Calculations with SCAN, run in VASP, provide the band gaps of the 12 crystals that contain sulfur listed below. The underlying structures are those obtained from an earlier relaxation with r2SCAN. The mean atomic mass is not a result of the calculations but follows directly from the chemical formula.

<table>
<tr><th>crystal</th><th>structure</th><th>band gap (eV)</th><th>mean atomic mass (u)</th></tr>
<tr><td>MgHgS2</td><td>R3m</td><td>1.00</td><td>72</td></tr>
<tr><td>Cd5TeSeS3</td><td>Imm2</td><td>0.82</td><td>86</td></tr>
<tr><td>Ga2InAgS4</td><td>I4/m</td><td>0.45</td><td>61</td></tr>
<tr><td>Mg2CdHg3S6</td><td>Cm</td><td>0.83</td><td>80</td></tr>
<tr><td>Ni4Sb3S5</td><td>R3</td><td>0.00</td><td>63</td></tr>
<tr><td>CoS2</td><td>Pa-3</td><td>0.00</td><td>41</td></tr>
<tr><td>Ga4CdAs4S</td><td>R3m</td><td>0.63</td><td>72</td></tr>
<tr><td>HgPbTeS</td><td>Pmm2</td><td>0.00</td><td>142</td></tr>
<tr><td>ZrTi7S8</td><td>P-6m2</td><td>0.00</td><td>43</td></tr>
<tr><td>CdPbTeS</td><td>R3m</td><td>0.41</td><td>120</td></tr>
<tr><td>Mg5Te4S</td><td>I-4m2</td><td>2.73</td><td>66</td></tr>
<tr><td>Li2SO4</td><td>P2_1/c</td><td>6.81</td><td>16</td></tr>
</table>

The values of the mean atomic mass and the band gap vary independently of each other in this table, as far as can be seen.